Calculated values of outward shift of the neighbours, defect formation energy and maximum shift of a host atom for point defects in crystals that contain antimony

We calculated the outward shift of the neighbours, defect formation energy and maximum shift of a host atom of 18 point defects in crystals that contain antimony with PET-MAD-S 1.6, running UPET 0.3.1, and the values are set out in the table below.

```json
[
  {"crystal": "YSb", "crystal structure": "rock salt", "defect": "Y vacancy, cell of 31 atoms", "mean outward shift of neighbours (Å)": -0.030, "defect formation energy (eV)": 4.42, "max. shift of a host atom (Å)": 0.04},
  {"crystal": "BaCaAu2Sb2", "crystal structure": "P-3m1", "defect": "Ba vacancy, cell of 23 atoms", "mean outward shift of neighbours (Å)": -0.007, "defect formation energy (eV)": 3.99, "max. shift of a host atom (Å)": 0.05},
  {"crystal": "Ga7SbAs5P", "crystal structure": "R3m", "defect": "P-on-As antisite (site 3 of 5), cell of 42 atoms", "mean outward shift of neighbours (Å)": -0.062, "defect formation energy (eV)": -0.05, "max. shift of a host atom (Å)": 0.06},
  {"crystal": "La4BiSb3", "crystal structure": "Pm-3m", "defect": "La vacancy (next to 2 Bi and 4 Sb), cell of 31 atoms", "mean outward shift of neighbours (Å)": 0.057, "defect formation energy (eV)": 5.13, "max. shift of a host atom (Å)": 0.07},
  {"crystal": "Ga4SbAsP2", "crystal structure": "I-4", "defect": "Ga-on-As antisite, cell of 40 atoms", "mean outward shift of neighbours (Å)": -0.057, "defect formation energy (eV)": 1.87, "max. shift of a host atom (Å)": 0.08},
  {"crystal": "In4SbAs2P", "crystal structure": "Amm2", "defect": "Sb-on-In antisite (next to 2 As and 2 Sb), cell of 32 atoms", "mean outward shift of neighbours (Å)": 0.035, "defect formation energy (eV)": 1.39, "max. shift of a host atom (Å)": 0.10},
  {"crystal": "AlIn3Sb3As", "crystal structure": "R3m", "defect": "As-on-In antisite (site 1 of 3), cell of 32 atoms", "mean outward shift of neighbours (Å)": -0.074, "defect formation energy (eV)": 0.33, "max. shift of a host atom (Å)": 0.11},
  {"crystal": "Ga2SbAs", "crystal structure": "P-4m2", "defect": "Sb-on-As antisite, cell of 32 atoms", "mean outward shift of neighbours (Å)": 0.133, "defect formation energy (eV)": 0.36, "max. shift of a host atom (Å)": 0.13},
  {"crystal": "BiSb7", "crystal structure": "R3m", "defect": "Sb vacancy (site 2 of 3), cell of 31 atoms", "mean outward shift of neighbours (Å)": -0.136, "defect formation energy (eV)": 1.53, "max. shift of a host atom (Å)": 0.15},
  {"crystal": "InAg5SnSb", "crystal structure": "Pmm2", "defect": "Sn-on-In antisite, cell of 32 atoms", "mean outward shift of neighbours (Å)": 0.053, "defect formation energy (eV)": 0.32, "max. shift of a host atom (Å)": 0.21},
  {"crystal": "BiSb3Te2Se4", "crystal structure": "–", "defect": "Se vacancy (site 2 of 4), sheet, cell of 19 atoms", "mean outward shift of neighbours (Å)": -0.073, "defect formation energy (eV)": 1.42, "max. shift of a host atom (Å)": 0.24},
  {"crystal": "MgPtSb", "crystal structure": "half-Heusler", "defect": "Sb-on-Pt antisite, cell of 24 atoms", "mean outward shift of neighbours (Å)": 0.237, "defect formation energy (eV)": 2.84, "max. shift of a host atom (Å)": 0.24},
  {"crystal": "SrAg4SbAs", "crystal structure": "R3m", "defect": "Ag-on-As antisite, cell of 28 atoms", "mean outward shift of neighbours (Å)": 0.124, "defect formation energy (eV)": 1.23, "max. shift of a host atom (Å)": 0.28},
  {"crystal": "Al5Ga3Sb8", "crystal structure": "Cm", "defect": "Al vacancy (site 3 of 4), cell of 31 atoms", "mean outward shift of neighbours (Å)": -0.227, "defect formation energy (eV)": 2.64, "max. shift of a host atom (Å)": 0.29},
  {"crystal": "Tl3SbS3", "crystal structure": "R3m", "defect": "Tl vacancy, cell of 27 atoms", "mean outward shift of neighbours (Å)": 0.061, "defect formation energy (eV)": 1.32, "max. shift of a host atom (Å)": 0.32},
  {"crystal": "BaAg4Sb2", "crystal structure": "R-3m", "defect": "Ag vacancy (7-fold site), cell of 27 atoms", "mean outward shift of neighbours (Å)": -0.248, "defect formation energy (eV)": 0.40, "max. shift of a host atom (Å)": 0.46},
  {"crystal": "In4Sb3As", "crystal structure": "P-43m", "defect": "Sb vacancy, cell of 31 atoms", "mean outward shift of neighbours (Å)": -0.043, "defect formation energy (eV)": 2.44, "max. shift of a host atom (Å)": 0.72},
  {"crystal": "AlIn7Sb2As6", "crystal structure": "Pm", "defect": "As vacancy (site 6 of 6), cell of 31 atoms", "mean outward shift of neighbours (Å)": 0.024, "defect formation energy (eV)": 2.65, "max. shift of a host atom (Å)": 0.75}
]
```

Of all the crystals listed, the As vacancy in AlIn7Sb2As6 had the largest maximum shift of a host atom and the Y vacancy in YSb the smallest. The values of the maximum shift of a host atom were scattered without a clear pattern when set against the defect formation energy. The defect formation energy of the Al vacancy in Al5Ga3Sb8, 2.64 eV, lay close to that of the As vacancy in AlIn7Sb2As6, 2.65 eV. Their maximum shift of a host atom, on the other hand, was clearly different: 0.29 Å against 0.75 Å. Only neutral defects were considered, with energies defined for exchange of atoms with the pure elements.